The following table summarises density of states near the Fermi level and outward shift of the neighbours for 9 point defects in crystals that contain germanium. The values were computed in the unnamed plane-wave code at the PBE level.

```
crystal      crystal structure                                                       defect  DOS within 0.4 eV of the Fermi level (states/eV per atom)  mean outward shift of neighbours (Å)
Si2GeSnC2                 P3m1            Si-on-Sn antisite (site 2 of 2), cell of 36 atoms                                                       0.13                                -0.233
GePb2                    I-4m2  Ge-on-Pb antisite (next to 2 Ge and 2 Pb), cell of 30 atoms                                                       0.30                                -0.224
Si2GeSn                    R3m                          Ge-on-Sn antisite, cell of 52 atoms                                                       0.09                                -0.140
PdPtGe2                 Pmn2_1                                 Pd vacancy, cell of 31 atoms                                                       0.32                                -0.081
V2Mo8Si3Ge3                 C2                   Mo vacancy (9-fold site), cell of 31 atoms                                                       0.69                                -0.060
Cr3Fe3Ge2                P-6m2                   Ge vacancy (site 1 of 2), cell of 23 atoms                                                       1.08                                -0.051
FeCu2GeS4                I-42m                                 Cu vacancy, cell of 31 atoms                                                       0.35                                -0.036
YNi2Ge2                 I4/mmm                                  Y vacancy, cell of 24 atoms                                                       0.70                                 0.004
ZrTiSi2Ge2                F222                          Zr-on-Ti antisite, cell of 36 atoms                                                       0.36                                 0.047
```

On the whole, the outward shift of the neighbours is larger where the density of states near the Fermi level is higher, although the tendency is not strict. One departure from this is found for the Ge vacancy in Cr3Fe3Ge2 compared with the Zr-on-Ti antisite in ZrTiSi2Ge2. The density of states near the Fermi level is higher for the Ge vacancy in Cr3Fe3Ge2 (1.08 states/eV per atom against 0.36 states/eV per atom), but the outward shift of the neighbours is smaller (-0.051 Å against 0.047 Å). Values of the density of states near the Fermi level range from 0.09 states/eV per atom for the Ge-on-Sn antisite in Si2GeSn to 1.08 states/eV per atom for the Ge vacancy in Cr3Fe3Ge2.